Each row of the table is one of 9 crystals that contain manganese. The columns hold longitudinal speed of sound, elastic constant C33 and Debye temperature, and these were computed in UPET 0.3.1 with PET-OMat-S.

<table>
<tr><th>crystal</th><th>longitudinal speed of sound (km/s)</th><th>C33 (GPa)</th><th>elastic Debye temperature (K)</th></tr>
<tr><td>Mn5HgTe4Se2 (P3m1)</td><td>3.1</td><td>53</td><td>153</td></tr>
<tr><td>Cs4MnNi3F12 (R-3m)</td><td>4.0</td><td>99</td><td>282</td></tr>
<tr><td>Mn3GaFe3Bi (P-6m2)</td><td>3.6</td><td>146</td><td>290</td></tr>
<tr><td>YHf3Mn3Ge6 (P6mm)</td><td>4.5</td><td>218</td><td>319</td></tr>
<tr><td>MnFe6CoPt2 (P4mm)</td><td>5.0</td><td>224</td><td>372</td></tr>
<tr><td>MnCo2Ni4Pd (P-4m2)</td><td>5.4</td><td>203</td><td>434</td></tr>
<tr><td>MnFe2CoNi8 (P4mm)</td><td>5.8</td><td>252</td><td>487</td></tr>
<tr><td>MnAlMo (I4mm)</td><td>6.7</td><td>273</td><td>523</td></tr>
<tr><td>MnCoB2 (I-4m2)</td><td>8.2</td><td>545</td><td>751</td></tr>
</table>

The highest elastic constant C33 in this set belongs to MnCoB2, and the lowest elastic constant C33 belongs to Mn5HgTe4Se2. Their values are 545 GPa and 53 GPa. Compare the columns for Debye temperature and elastic constant C33. Where the Debye temperature is higher, the elastic constant C33 is mostly higher too. The tendency does not hold everywhere. Take MnCo2Ni4Pd and YHf3Mn3Ge6. The Debye temperature of MnCo2Ni4Pd is 434 K and that of YHf3Mn3Ge6 is 319 K, so MnCo2Ni4Pd has the higher Debye temperature. Even so, the elastic constant C33 of MnCo2Ni4Pd is lower than that of YHf3Mn3Ge6, 203 GPa compared with 218 GPa. The 4 crystals that contain cobalt have a mean elastic constant C33 of 306 GPa. For the rest, the mean is 158 GPa.